### Calculated density of states near the Fermi level and maximum zone-centre phonon frequency without LO shift of crystals of the CsCl type

For 8 crystals of the CsCl type we compute the density of states near the Fermi level and maximum zone-centre phonon frequency without LO shift with PBEsol, using VASP 6.6.1, and collect the results in the table below.

| crystal | DOS within 0.2 eV of the Fermi level (states/eV per atom) | max. phonon at Γ, no LO shift (cm⁻¹) |
|---|---|---|
| LiPt | 0.343 | 457.03 |
| MgTl | 0.378 | 148.93 |
| GdCu | 0.860 | 131.96 |
| LiPd | 0.344 | 397.46 |
| LiNi | 0.817 | 452.51 |
| LaHg | 1.369 | 80.28 |
| WMo | 0.519 | 187.72 |
| NiHg | 0.616 | 184.94 |

Crystals with a higher maximum zone-centre phonon frequency without LO shift mostly have a lower density of states near the Fermi level. LiNi and MgTl depart from the trend. With a maximum zone-centre phonon frequency without LO shift of 452.51 cm⁻¹, LiNi exceeds MgTl (148.93 cm⁻¹), yet the density of states near the Fermi level of LiNi, 0.817 states/eV per atom, is higher than that of MgTl, 0.378 states/eV per atom. LiPt and LiNi have nearly the same maximum zone-centre phonon frequency without LO shift, 457.03 cm⁻¹ and 452.51 cm⁻¹, yet their density of states near the Fermi level differs clearly: 0.343 states/eV per atom against 0.817 states/eV per atom.